For 19 films that contain titanium I calculated the work function and density of states near the Fermi level with r2SCAN, using GPAW 26.7.0, and collected the results below. These runs start from structures that PBEsol had already relaxed.

```
crystal	crystal structure	film	work function (eV)	DOS within 0.2 eV of the Fermi level (states/eV per atom)
HfTiCN(110)	P4/mmm	8.9 Å	3.089	0.24
Hf2TiMoC4(010)	C2/m	7.9 Å	3.535	0.31
Hf2TiC3(10-10)	P-3m1	11.1 Å	3.588	0.42
Ti2SiGe(100)	C2/m	4.4 Å	3.611	0.39
TiCd(100)	P4/nmm	5.7 Å	3.688	1.05
ZrTi(111)	–	10 Å, Ti at the surface	3.806	1.20
TiNbSi2(100)	–	7 Å, Nb at the surface	3.821	0.60
TiZn3(111)	Cu3Au type	11.1 Å	3.887	0.71
TiB(001)	Pnma	4.5 Å	3.909	0.87
HfTiSi2(010)	Pmc2_1	15.3 Å	3.957	0.57
TiSiSn(001)	–	7 Å, Sn at the surface	4.140	0.50
Ti2Al3Ir(010)	–	12 Å, Ir at the surface	4.170	0.68
Ti2HgSn(110)	Pmmm	9.7 Å	4.272	0.91
Ti2Si3Ge(100)	C2	4.2 Å	4.286	0.53
TiAl2(010)	–	12 Å, Al at the surface	4.309	0.43
TiCoCu2(110)	P4mm	4.3 Å	4.525	0.60
Ti3Mo2Ge10(001)	–	11 Å, Mo at the surface	4.538	0.66
HfTi2(100)	–	7 Å, Ti at the surface	4.553	1.66
TiC(001)	–	13 Å, Ti at the surface	4.575	0.13
```

Of all the crystals here, TiC(001) has the lowest density of states near the Fermi level, 0.13 states/eV per atom, and HfTi2(100) the highest, 1.66 states/eV per atom. Within this table, knowing the work function doesn't help much in guessing the density of states near the Fermi level. Averaged over the 4 crystals that contain carbon, the density of states near the Fermi level is 0.28 states/eV per atom. For the rest it is 0.76 states/eV per atom. With work function values of 4.538 eV and 4.553 eV, Ti3Mo2Ge10(001) and HfTi2(100) are almost level. Their density of states near the Fermi level is not, at 0.66 states/eV per atom for Ti3Mo2Ge10(001) and 1.66 states/eV per atom for HfTi2(100).